**Formation energy, density and maximum zone-centre phonon frequency without LO shift of crystals that contain mercury**

For 8 crystals that contain mercury, we calculated the formation energy, density and maximum zone-centre phonon frequency without LO shift with RPBE, using SIESTA. The results are collected in the table below.

<table>
<tr><th>crystal</th><th>formation energy (eV/atom)</th><th>density (g/cm³)</th><th>max. phonon at Γ, no LO shift (cm⁻¹)</th></tr>
<tr><td>CaHg5 (P6/mmm)</td><td>-0.147</td><td>11.46</td><td>169.6</td></tr>
<tr><td>NaAuHg (P-6m2)</td><td>-0.326</td><td>10.22</td><td>166.0</td></tr>
<tr><td>Hg4TeS3 (P-4m2)</td><td>-0.400</td><td>7.29</td><td>264.2</td></tr>
<tr><td>ZnHgTeSe (R3m)</td><td>-0.427</td><td>6.16</td><td>186.7</td></tr>
<tr><td>CdHgSeS (P3m1)</td><td>-0.462</td><td>5.85</td><td>233.2</td></tr>
<tr><td>Mg2HgSe3 (P-3m1)</td><td>-0.934</td><td>5.83</td><td>304.7</td></tr>
<tr><td>NaLiHg (P-6m2)</td><td>-0.229</td><td>5.43</td><td>281.6</td></tr>
<tr><td>MgHgTeSe (R3m)</td><td>-0.662</td><td>5.29</td><td>271.9</td></tr>
</table>

Mg2HgSe3 has the highest maximum zone-centre phonon frequency without LO shift in the table, 304.7 cm⁻¹, and NaAuHg the lowest, 166.0 cm⁻¹. As a rule, the density tends to be lower where the maximum zone-centre phonon frequency without LO shift is higher. An example that does not fit is Mg2HgSe3, whose maximum zone-centre phonon frequency without LO shift (304.7 cm⁻¹) is higher than that of MgHgTeSe (271.9 cm⁻¹), although its density (5.83 g/cm³) is higher than that of MgHgTeSe (5.29 g/cm³).